**Calculated mean nearest-neighbour distance and surface energy for films that contain indium**

We calculated the mean nearest-neighbour distance and surface energy of 11 films that contain indium with LDA. The runs were done in CP2K. The table below collects the results.

| crystal | crystal structure | film | mean nearest-neighbour distance (Å) | surface energy (J/m²) |
|---|---|---|---|---|
| In2IBr(010) | Amm2 | 4.6 Å | 2.9920 | 0.2 |
| Al2In(11-20) | CdI2 type | 7.5 Å | 2.7821 | 0.6 |
| InAs(110) | zinc blende | 6.5 Å | 2.6141 | 0.7 |
| AlIn2SbP2(010) | Imm2 | 8.6 Å | 2.4966 | 0.7 |
| GaIn2P3(010) | Imm2 | 18.2 Å | 2.4074 | 0.8 |
| GaInP2(11-20) | R3m | 6.0 Å | 2.3041 | 0.9 |
| InN(001) | rock salt | 18.6 Å | 2.3032 | 1.0 |
| Sc2InN3(010) | Immm | 9.1 Å | 2.1945 | 1.3 |
| ScInN2(001) | I4_1/amd | 6.8 Å | 2.1830 | 1.2 |
| GaInSbN(11-20) | R3m | 5.8 Å | 2.1227 | 0.6 |
| GaIn2N3(100) | Cmc2_1 | 15.6 Å | 1.9983 | 1.7 |

The mean nearest-neighbour distance spans from 1.9983 Å for GaIn2N3(100) to 2.9920 Å for In2IBr(010). Crystals with a larger mean nearest-neighbour distance tend to have a lower surface energy. The trend is not strict. GaInP2(11-20) and GaInSbN(11-20) form an exception. GaInP2(11-20) leads in mean nearest-neighbour distance, with 2.3041 Å against 2.1227 Å. Its surface energy is higher nonetheless, with 0.9 J/m² against 0.6 J/m².